The band gap, ionisation energy and electron affinity of 11 films with (110) faces have been calculated with PBEsol+D3(BJ), using GPAW 26.7.0. The results are collected in the following table. Before the values were calculated, the structures were relaxed with PBEsol.

| crystal | crystal structure | film | band gap (eV) | ionisation energy (eV) | electron affinity (eV) |
|---|---|---|---|---|---|
| MgCdSe2(110) | Pmn2_1 | 7.6 Å | 1.04 | 5.53 | 4.49 |
| Na2HF(110) | P4/mmm | 9.4 Å | 3.68 | 4.36 | 0.69 |
| AlAgS2(110) | I-42d | 9.9 Å | 2.00 | 6.06 | 4.06 |
| SiO2(110) | C222_1 | 4.4 Å | 5.52 | 8.35 | 2.83 |
| AlN(110) | zinc blende | 6.2 Å | 2.51 | 5.81 | 3.29 |
| GaN(110) | zinc blende | 11.1 Å | 1.65 | 5.84 | 4.20 |
| Cd2As2SO6(110) | – | 11 Å, S at the surface | 1.82 | 6.72 | 4.90 |
| InAs(110) | zinc blende | 10.8 Å | 0.70 | 4.81 | 4.10 |
| MgSiAs2(110) | I-42d | 10.5 Å | 0.90 | 5.18 | 4.28 |
| MgS(110) | rock salt | 20.1 Å | 1.77 | 5.06 | 3.29 |
| Be3Te2S(110) | – | 12 Å, S at the surface | 2.22 | 5.01 | 2.79 |

The largest band gap in the table is found for SiO2(110) (5.52 eV), the smallest for InAs(110) (0.70 eV). Where the band gap is larger, the electron affinity is mostly smaller.

An exception is found in Cd2As2SO6(110) and InAs(110): the band gap of Cd2As2SO6(110) is larger (1.82 eV against 0.70 eV), yet its electron affinity is larger (4.90 eV against 4.10 eV). Among the crystals, 3 contain arsenic. Their mean band gap is 1.14 eV, against 2.55 eV for the remainder.